For 12 films that contain aluminium, the ionisation energy and band gap were calculated with r2SCAN using the unnamed code. The results are tabulated below.

| crystal | crystal structure | film | ionisation energy (eV) | band gap (eV) |
|---|---|---|---|---|
| AlGa2AsP2(010) | – | 12 Å, As at the surface | 5.634 | 1.445 |
| AlP(11-20) | wurtzite | 5.8 Å | 6.000 | 1.657 |
| SrAlGaSe4(101) | P4/nbm | 4.8 Å | 5.835 | 2.766 |
| AlAgHg2S4(100) | I-42m | 5.8 Å | 6.565 | 2.378 |
| Al2GaIn2P5(11-20) | R3m | 6.0 Å | 5.666 | 0.900 |
| AlInO3(11-20) | R3c | 10.4 Å | 6.826 | 2.443 |
| AlGaIn2P4(010) | Cm | 6.0 Å | 5.628 | 0.895 |
| AlGaBAs3(11-20) | P3m1 | 5.8 Å | 4.766 | 0.533 |
| Sc5AlN6(100) | C2/m | 19.9 Å | 3.458 | 0.470 |
| AlCu2BS4(100) | I-4 | 7.6 Å | 5.693 | 1.459 |
| Sc3Al2N5(100) | C2/m | 13.9 Å | 4.625 | 1.329 |
| Al2GaAs2P(11-20) | P3m1 | 4.0 Å | 5.891 | 2.281 |

At the top of the range for ionisation energy stood AlInO3(11-20) with 6.826 eV, and at the bottom stood Sc5AlN6(100) with 3.458 eV. Crystals with a higher ionisation energy mostly had a larger band gap as well. AlP(11-20) and SrAlGaSe4(101) were one exception. Although AlP(11-20) had the higher ionisation energy (6.000 eV, against 5.835 eV for SrAlGaSe4(101)), its band gap of 1.657 eV was smaller than the 2.766 eV of SrAlGaSe4(101). The comparison of AlGaIn2P4(010) with Sc3Al2N5(100) likewise gave an exception. With 5.628 eV, AlGaIn2P4(010) had the higher ionisation energy (4.625 eV for Sc3Al2N5(100)), but its band gap (0.895 eV) was smaller than that of Sc3Al2N5(100) (1.329 eV).